# Mean nearest-neighbour distance and energy above the bulk of sheets that contain phosphorus

None of the values below were measured. The mean nearest-neighbour distance and energy above the bulk of these 10 sheets that contain phosphorus were calculated with SevenNet-l3i5+D3(BJ) in SevenNet.

| crystal | form | mean nearest-neighbour distance (Å) | energy above the bulk (J/m²) |
|---|---|---|---|
| SiGe2P3 | 2 layers | 2.31 | 0.49 |
| Hf2PS2Cl | single layer | 2.53 | 0.36 |
| Bi2PICl2 | single layer | 2.76 | 0.33 |
| Zn2PBr | single layer | 2.38 | 0.28 |
| InCuP2Se6 | single layer | 2.32 | 0.36 |
| AsPO4 | single layer | 1.60 | 0.81 |
| InBiPCl | single layer | 2.77 | 0.58 |
| SbAsP2 | 2 layers | 2.43 | 0.76 |
| GeP | single layer | 2.35 | 0.55 |
| Zn2PI | single layer | 2.42 | 0.40 |

AsPO4 tops the list for energy above the bulk with 0.81 J/m², while Zn2PBr comes last with 0.28 J/m². Knowing the energy above the bulk of a crystal here says little about its mean nearest-neighbour distance.